### Longitudinal speed of sound, density and estimated Vickers hardness computed for crystals that contain indium

The following table gives calculated values of longitudinal speed of sound, density and estimated Vickers hardness for 13 crystals that contain indium. All calculations used MACE-MPA-0 and were run in MACE.

```json
[
  {"crystal": "In4Sb3As", "structure": "P-43m", "longitudinal speed of sound (km/s)": 3.51, "density (g/cm³)": 5.4, "estimated Vickers hardness (GPa)": 2.7},
  {"crystal": "GaIn2Sb3", "structure": "Pm", "longitudinal speed of sound (km/s)": 3.59, "density (g/cm³)": 5.4, "estimated Vickers hardness (GPa)": 3.0},
  {"crystal": "GaIn3Sb3P", "structure": "Amm2", "longitudinal speed of sound (km/s)": 3.66, "density (g/cm³)": 5.2, "estimated Vickers hardness (GPa)": 2.9},
  {"crystal": "AlGa2InSb4", "structure": "P1", "longitudinal speed of sound (km/s)": 3.91, "density (g/cm³)": 5.1, "estimated Vickers hardness (GPa)": 3.5},
  {"crystal": "Al3In2Sb4As", "structure": "Imm2", "longitudinal speed of sound (km/s)": 4.10, "density (g/cm³)": 4.7, "estimated Vickers hardness (GPa)": 3.4},
  {"crystal": "Ga2In2SbAs2P", "structure": "Pm", "longitudinal speed of sound (km/s)": 4.11, "density (g/cm³)": 5.1, "estimated Vickers hardness (GPa)": 3.7},
  {"crystal": "Al2InSb2As", "structure": "Cm", "longitudinal speed of sound (km/s)": 4.18, "density (g/cm³)": 4.6, "estimated Vickers hardness (GPa)": 3.4},
  {"crystal": "Ga3InSbAs2P", "structure": "Pmm2", "longitudinal speed of sound (km/s)": 4.36, "density (g/cm³)": 5.0, "estimated Vickers hardness (GPa)": 4.3},
  {"crystal": "In3AsP2", "structure": "Cm", "longitudinal speed of sound (km/s)": 4.47, "density (g/cm³)": 4.8, "estimated Vickers hardness (GPa)": 4.0},
  {"crystal": "AlIn5As2P4", "structure": "P3m1", "longitudinal speed of sound (km/s)": 4.67, "density (g/cm³)": 4.6, "estimated Vickers hardness (GPa)": 4.1},
  {"crystal": "GaIn5AsN5", "structure": "Cm", "longitudinal speed of sound (km/s)": 4.90, "density (g/cm³)": 6.4, "estimated Vickers hardness (GPa)": 5.9},
  {"crystal": "InN", "structure": "zinc blende", "longitudinal speed of sound (km/s)": 5.14, "density (g/cm³)": 6.6, "estimated Vickers hardness (GPa)": 7.1},
  {"crystal": "AlGaIn4N6", "structure": "Cm", "longitudinal speed of sound (km/s)": 5.86, "density (g/cm³)": 6.2, "estimated Vickers hardness (GPa)": 9.6}
]
```

The estimated Vickers hardness and the longitudinal speed of sound tend to rise together: where the estimated Vickers hardness is higher, the longitudinal speed of sound is usually higher too. An exception: AlGa2InSb4 has a higher estimated Vickers hardness than Al2InSb2As (3.5 GPa and 3.4 GPa), but the longitudinal speed of sound of AlGa2InSb4, 3.91 km/s, is lower than that of Al2InSb2As, 4.18 km/s. The mean estimated Vickers hardness is 7.5 GPa over the 3 crystals that contain nitrogen and 3.5 GPa over the rest. Of all entries, AlGaIn4N6 has the highest estimated Vickers hardness (9.6 GPa) and In4Sb3As the lowest (2.7 GPa).